Single layers: electron affinity, band gap, ionisation energy and effective electron mass

We calculated electron affinity, band gap, ionisation energy and effective electron mass for 7 single layers. All values come from revTPSS calculations carried out in VASP 6.6.1. The crystal structures used here had been relaxed beforehand with PBEsol.

| crystal | electron affinity (eV) | band gap (eV) | ionisation energy (eV) | electron mass (mₑ) |
|---|---|---|---|---|
| GaS | 3.8 | 2.57 | 6.4 | 0.551 |
| GaSe | 3.6 | 2.35 | 5.9 | 0.164 |
| As2S3 | 3.7 | 2.16 | 5.8 | 0.869 |
| As4SeS5 | 3.7 | 2.02 | 5.7 | 0.790 |
| GaTe | 3.7 | 1.65 | 5.4 | 0.271 |
| As2Se2S | 3.7 | 1.70 | 5.4 | 0.828 |
| As2Se3 | 3.7 | 1.55 | 5.3 | 0.953 |

In most pairs of crystals, the one with the larger band gap also has the higher ionisation energy.